This report covers 7 crystals of four elements. Their refractive index and mean nearest-neighbour distance were obtained from PBE calculations carried out in VASP and are given in the following table.

```
crystal    structure  long-wavelength refractive index  mean nearest-neighbour distance (Å)
SrTi2SnO6     P4/mmm                              2.75                                2.133
Ti2GePbO6       I4mm                              2.40                                1.954
Ca2TiSnO6       Pmm2                              2.13                                2.026
LiNbMoO6          R3                              2.39                                1.859
Y2GaInN4       I-4m2                              3.05                                2.193
TiSiN2O           Cc                              2.19                                1.719
Ca2ZrHfO6     P4/mmm                              2.13                                2.224
```

The values of mean nearest-neighbour distance are bounded by those of Ca2ZrHfO6 and TiSiN2O, at 2.224 Å and 1.719 Å respectively. The values of mean nearest-neighbour distance and refractive index do not appear to be related in any systematic way here.